Comparing formation energy and density across crystals of two elements

The table gives calculated formation energy and density for 8 crystals of two elements. The calculations were done in UPET 0.3.1 at the PET-OMat-S+D3(BJ) level.

| crystal | structure | formation energy (eV/atom) | density (g/cm³) |
|---|---|---|---|
| SnCl4 | C2/c | −1.220 | 3.164 |
| SnS2 | CdI2 type | −0.548 | 4.476 |
| BiBr3 | P-3 | −1.014 | 4.935 |
| BAs | zinc blende | −0.019 | 5.240 |
| ZnSe | P4/nmm | −0.500 | 5.610 |
| ZnTe | P6_3mc | −0.387 | 5.679 |
| ZnSb | Pbca | 0.027 | 6.485 |
| WSe2 | Pmn2_1 | −0.449 | 9.253 |

Of all the crystals in the table, WSe2 has the highest density (9.253 g/cm³) and SnCl4 the lowest (3.164 g/cm³). When we compare the density with the formation energy, we see that a higher density usually comes with a higher formation energy. This does not hold for WSe2 and BAs, though: the density of WSe2 is higher (9.253 g/cm³ compared with 5.240 g/cm³), yet its formation energy is lower than that of BAs (−0.449 eV/atom compared with −0.019 eV/atom).